Results for crystals of space group R3m that contain sulfur: mean nearest-neighbour distance, effective electron mass and effective hole mass

Below are 7 crystals of space group R3m that contain sulfur. Their mean nearest-neighbour distance, effective electron mass and effective hole mass come from PBEsol calculations run in VASP. Mean atomic masses are given for comparison. They follow from the formula and are not an output of the calculations.

```
crystal      mean atomic mass (u)  mean nearest-neighbour distance (Å)  electron mass (mₑ)  hole mass (mₑ)
LiCSN                          16                                1.479               1.255           1.361
Zn2AlInP2S2                    50                                2.348               0.154           0.291
Zn5TeSe2S2                     68                                2.395               0.106           0.251
Mg4CdSe2S3                     46                                2.482               0.214           0.574
Mg4Cd3Se3S4                    57                                2.494               0.167           0.436
ZnCd3Te3S                     102                                2.551               0.066           0.204
MgCdTeS                        74                                2.588               0.142           0.253
```

Crystals with a higher mean atomic mass mostly have a larger mean nearest-neighbour distance as well, though not in every case. Zn2AlInP2S2 and Mg4CdSe2S3 go the other way. Although the mean atomic mass of Zn2AlInP2S2 is higher (50 u versus 46 u), its mean nearest-neighbour distance of 2.348 Å is smaller than the 2.482 Å found for Mg4CdSe2S3. Of the crystals in the table, MgCdTeS has the largest mean nearest-neighbour distance, 2.588 Å, and LiCSN the smallest, 1.479 Å.